Table of effective hole mass and minimum direct gap for crystals that contain titanium

Using FLEUR MaX-R8.1 with revPBE, effective hole mass and minimum direct gap were calculated for 7 crystals that contain titanium. The table gives the results. Structures used here were first relaxed at the PBEsol level. Not all of these crystals are known to be makeable. The calculations do not tell, and some exist only on paper.

```json
[
  {"crystal": "TiO2 (I4_1/amd)", "hole mass (mₑ)": 1.5, "minimum direct gap (eV)": 2.5},
  {"crystal": "Mg4TiN4 (P-43m)", "hole mass (mₑ)": 1.3, "minimum direct gap (eV)": 2.7},
  {"crystal": "BaTiPbO4 (I4mm)", "hole mass (mₑ)": 0.8, "minimum direct gap (eV)": 2.1},
  {"crystal": "TiSiC2 (P-4m2)", "hole mass (mₑ)": 0.8, "minimum direct gap (eV)": 0.3},
  {"crystal": "HfTiPb2O6 (P4/mmm)", "hole mass (mₑ)": 0.5, "minimum direct gap (eV)": 1.7},
  {"crystal": "ZrTiPb2O6 (P4/mmm)", "hole mass (mₑ)": 0.5, "minimum direct gap (eV)": 1.7},
  {"crystal": "TiSiC2 (P3m1)", "hole mass (mₑ)": 0.3, "minimum direct gap (eV)": 1.1}
]
```

Between TiSiC2 (P3m1) (0.3 mₑ) and TiO2 (1.5 mₑ) lies the whole spread of effective hole mass in this table. Sorting by effective hole mass puts the crystals roughly, but not strictly, in order of rising minimum direct gap.

Compare TiSiC2 (P-4m2) with HfTiPb2O6. The effective hole mass of TiSiC2 (P-4m2) is 0.8 mₑ, that of HfTiPb2O6 0.5 mₑ, and yet the minimum direct gap of TiSiC2 (P-4m2) (0.3 eV) is smaller than that of HfTiPb2O6 (1.7 eV). The 3 crystals that contain lead have a mean effective hole mass of 0.6 mₑ. The others average 1.0 mₑ.